For this report I calculated the band gaps of 15 crystals of four elements with G0W0@PBE, using VASP, and the results are collected in the table. For the geometry of each crystal I used structures relaxed earlier with LDA. The mean atomic mass in the table is not a result of my calculations. It follows directly from the formula of each crystal.

| crystal | structure | band gap (eV) | mean atomic mass (u) |
|---|---|---|---|
| Cs2Ge2Br3Cl3 | Cm | 0.803 | 75.7 |
| Ti2Pt2SiGe | P-4m2 | 1.302 | 97.8 |
| YScGaN3 | P3m1 | 1.536 | 40.9 |
| Al2GaInP4 | Pm | 2.054 | 45.3 |
| NaYAsBr | R3m | 2.892 | 66.7 |
| ScAlInN3 | P3m1 | 2.920 | 38.1 |
| ScAlCu2O4 | P-3m1 | 3.165 | 32.9 |
| BaSrTi2O6 | P4/mmm | 3.254 | 41.7 |
| KTlTeCl6 | F-43m | 3.460 | 64.9 |
| SrCaTi2O6 | Fm-3m | 3.522 | 31.9 |
| ScGa2InO6 | P-3m1 | 3.891 | 39.5 |
| Ba2ZrTiO6 | P4mm | 4.101 | 51.0 |
| Cs2TlBiF6 | Fm-3m | 4.103 | 79.3 |
| Cs2YAgF6 | Fm-3m | 6.287 | 57.7 |
| Cs2NaYF6 | Fm-3m | 10.923 | 49.2 |

Comparing the mean atomic mass with the band gap, I did not see a consistent pattern in these crystals. Of all the crystals in the table, Cs2NaYF6 has the largest band gap (10.923 eV) and Cs2Ge2Br3Cl3 the smallest (0.803 eV).